The table below lists density of states near the Fermi level and Fermi velocity for 8 crystals that contain gallium. All values were calculated with LDA in VASP 6.6.1. The structures were not relaxed with the method used here. That step was done with PBEsol.

```
crystal,structure,DOS within 0.2 eV of the Fermi level (states/eV per atom),mean Fermi velocity (×10⁵ m/s)
AlGa,C2/m,0.39,12.7
GaSb,I-4m2,0.39,12.1
TiGa3,I4/mmm,0.37,5.4
Nb2GaRh,Pmmm,0.61,4.9
Zr2GaRh,Pmmm,0.89,3.6
Ti2AlGa,Cmmm,0.84,3.2
Ti2GaRh,Pmmm,1.02,2.8
GaFe3,Fm-3m,0.90,2.3
```

Density of states near the Fermi level and Fermi velocity mostly move in opposite directions. Where the density of states near the Fermi level is higher, the Fermi velocity is usually lower. AlGa and TiGa3 go against this. AlGa has the higher density of states near the Fermi level, 0.39 states/eV per atom against 0.37 states/eV per atom. Yet its Fermi velocity is higher, 12.7 ×10⁵ m/s against 5.4 ×10⁵ m/s. The mean density of states near the Fermi level is 0.84 states/eV per atom for the 3 crystals that contain rhodium. It is 0.58 states/eV per atom for all others. The density of states near the Fermi level ranges from 0.37 states/eV per atom for TiGa3 to 1.02 states/eV per atom for Ti2GaRh.